Density of states near the Fermi level, change in volume per atom and substitution energy of point defects in crystals that contain cobalt

For 10 point defects in crystals that contain cobalt, the density of states near the Fermi level, change in volume per atom and substitution energy given here were calculated with PBEsol, using the unnamed code.

```
crystal    crystal structure                      defect  DOS within 0.4 eV of the Fermi level (states/eV per atom)  change in volume (%)  substitution energy (eV)
FeCo3                 P4/mmm  Ni-doped, cell of 32 atoms                                                       1.18                  -0.1                    -0.019
Zr6In2Co               P-62m  Hf-doped, cell of 27 atoms                                                       1.10                  -0.1                     0.154
CeCo2Si2              I4/mmm  La-doped, cell of 25 atoms                                                       1.26                   1.3                     0.208
CoNi3Si4                  Pm  Al-doped, cell of 32 atoms                                                       0.29                   0.4                     0.277
GdCo5                 P6/mmm  La-doped, cell of 36 atoms                                                       1.45                   0.9                     0.429
V7Co                   Im-3m  Ti-doped, cell of 32 atoms                                                       1.33                   0.8                     0.478
La2MgCoO6                R-3  Ir-doped, cell of 40 atoms                                                       0.42                   2.0                     0.604
AlCo2Si2               P-3m1  Ga-doped, cell of 45 atoms                                                       0.37                   0.6                     0.677
Co3NiSi8                Cmmm  Ru-doped, cell of 24 atoms                                                       0.29                   2.4                     1.015
AlCo               CsCl type  Cd-doped, cell of 32 atoms                                                       0.47                   1.8                     2.458
```

The substitution energy is highest for Cd-doped AlCo and lowest for Ni-doped FeCo3, with values of 2.458 eV and -0.019 eV. Where the substitution energy is higher, the change in volume per atom is mostly larger as well. Not every pair follows the pattern. For Ga-doped AlCo2Si2 and La-doped CeCo2Si2, the substitution energies are 0.677 eV and 0.208 eV, so Ga-doped AlCo2Si2 has the higher substitution energy, yet the changes in volume per atom are 0.6 % and 1.3 %, and the change in volume per atom of Ga-doped AlCo2Si2 is the smaller one.

Each defect is taken as neutral, and its energy is computed for atoms exchanged with the pure elements.